Debye temperature and Young's modulus across a set of crystals of three elements

For this exercise we calculated the Debye temperature and Young's modulus of 16 crystals of three elements with revPBE+D3(BJ), using CP2K, and collected the results in the table.

```
crystal                     elastic Debye temperature (K)  Young's modulus (GPa)
Zn2SeS (P-4m2)                                     297.13                     77
ZnSnP2 (I-42d)                                     349.64                    103
AgTeSe2 (I4/mmm)                                   238.15                     78
AlBSb2 (P-4m2)                                     349.58                    115
B3SbP2 (Imm2)                                      770.44                    323
AlIn2Sb3 (P3m1)                                    216.22                     59
CsPbBr3 (cubic perovskite)                         138.62                     25
Al2AsP (R3m)                                       458.66                    117
Cd2TeSe (P-4m2)                                    156.01                     34
MgCdO2 (P4/mmm)                                    512.52                    188
Cd2SeS (P-4m2)                                     177.22                     36
Cd4Te3Se (P-43m)                                   148.04                     32
ZnGeP2 (I-42d)                                     432.81                    132
B3SbAs2 (Imm2)                                     605.47                    270
AlIn2As3 (P3m1)                                    270.99                     77
Cd4TeSe3 (P-43m)                                   149.20                     30
```

Compare the Debye temperature with the Young's modulus: where one is higher, the other is usually higher too. A counterexample is found in Zn2SeS and AgTeSe2: 297.13 K against 238.15 K in Debye temperature, so Zn2SeS has the higher Debye temperature, but 77 GPa against 78 GPa in Young's modulus, so its Young's modulus is lower.

If we take only the 3 crystals that contain boron, we find a mean Young's modulus of 236 GPa, compared with 76 GPa for all others. The Young's modulus ranges from 25 GPa for CsPbBr3 to 323 GPa for B3SbP2.